This table holds 9 crystals that contain iodine. Its columns give the effective hole mass and density. All values came from PBE calculations in CP2K.

| crystal | structure | hole mass (mₑ) | density (g/cm³) |
|---|---|---|---|
| NaAg4I5 | C2/m | 0.6 | 5.886 |
| Cs4SnPb3I12 | I4/m | 0.2 | 4.583 |
| CsCu2I3 | Cmcm | 1.8 | 4.471 |
| Cs2Pb2IBr5 | I4/mmm | 0.2 | 4.424 |
| RbPbI3 | cubic perovskite | 0.1 | 4.229 |
| CsPbICl2 | P4/mmm | 0.2 | 4.135 |
| BaBIF4 | F-43m | 4.2 | 4.130 |
| In2ICl | P4/mmm | 0.2 | 4.096 |
| CsLiICl | R3m | 1.2 | 3.494 |

Knowing the effective hole mass did not help to predict the density here. The two were not clearly related. The density ranged from 3.494 g/cm³ for CsLiICl to 5.886 g/cm³ for NaAg4I5.